# Worked example: density of states near the Fermi level, density and volume per atom of crystals that contain copper

This table gives calculated values of density of states near the Fermi level, density and volume per atom for 9 crystals that contain copper. The calculations were done with N12 in VASP.

\begin{tabular}{lrrr}
\hline
crystal & DOS within 0.2 eV of the Fermi level (states/eV per atom) & density (g/cm³) & volume per atom (Å³) \\
\hline
BeCu3S4 (P-43m) & 0.56 & 4.2 & 16.14 \\
Cu2HgSbS4 (I-42m) & 0.42 & 5.6 & 21.57 \\
BeCu3Te4 (P-43m) & 0.59 & 6.2 & 23.84 \\
Al4Ni5Cu (P4/mmm) & 0.44 & 6.8 & 11.43 \\
Ni3CuSn2 (P6/mmm) & 0.51 & 8.4 & 15.71 \\
InNi2Cu (I4/mmm) & 0.34 & 9.5 & 12.88 \\
Cu3Pd (I4/mmm) & 0.31 & 9.9 & 12.48 \\
NiCuPdSn (Pmmm) & 0.44 & 10.2 & 14.12 \\
Al4CuIr5 (P4/mmm) & 0.25 & 14.2 & 13.22 \\
\hline
\end{tabular}

As a rule, crystals with a higher density of states near the Fermi level have a lower density, though there are exceptions. Compared with Cu2HgSbS4, Ni3CuSn2 has the higher density of states near the Fermi level (0.51 states/eV per atom against 0.42 states/eV per atom), yet its density of 8.4 g/cm³ is higher than the 5.6 g/cm³ of Cu2HgSbS4. The highest density of states near the Fermi level in this table is that of BeCu3Te4, 0.59 states/eV per atom, while the lowest is that of Al4CuIr5, 0.25 states/eV per atom.